Calculated Debye temperature, Young's modulus and minimum optical phonon frequency of crystals of space group Cc that contain oxygen

Using MACE, the Debye temperature, Young's modulus and minimum optical phonon frequency were calculated at the MACE-MPA-0 level for 10 crystals of space group Cc that contain oxygen, and the values are summarised in the following table.

| crystal | elastic Debye temperature (K) | Young's modulus (GPa) | min. optical phonon at Γ (cm⁻¹) |
|---|---|---|---|
| Mg2HfSiO6 | 461.7 | 128 | 110.56 |
| In2PbO4 | 190.3 | 38 | 15.00 |
| YNbZn2O6 | 332.5 | 77 | 65.87 |
| AlInO3 | 410.3 | 100 | 97.29 |
| YMg2NbO6 | 402.4 | 89 | 94.62 |
| Na4GeO3 | 363.4 | 54 | 62.31 |
| SiSnN2O | 434.4 | 109 | 99.44 |
| YNbMn2O6 | 317.9 | 66 | 79.03 |
| YNbCd2O6 | 200.1 | 33 | 52.69 |
| Mg2SiGeO6 | 634.8 | 167 | 129.94 |

Of the crystals considered, Mg2SiGeO6 has the highest Young's modulus, at 167 GPa, whereas YNbCd2O6, at 33 GPa, has the lowest. Crystals with a higher minimum optical phonon frequency generally have a higher Young's modulus as well. This tendency is not without exceptions. YNbMn2O6 has a higher minimum optical phonon frequency than YNbZn2O6 (79.03 cm⁻¹ against 65.87 cm⁻¹), yet its Young's modulus is lower (66 GPa against 77 GPa). Crystals that contain silicon, of which there are 3, show a mean Young's modulus of 135 GPa, against 65 GPa for the rest of the table. Not all of the crystals listed need be obtainable in practice. Calculations such as these do not address that question, and some of the structures exist only on paper.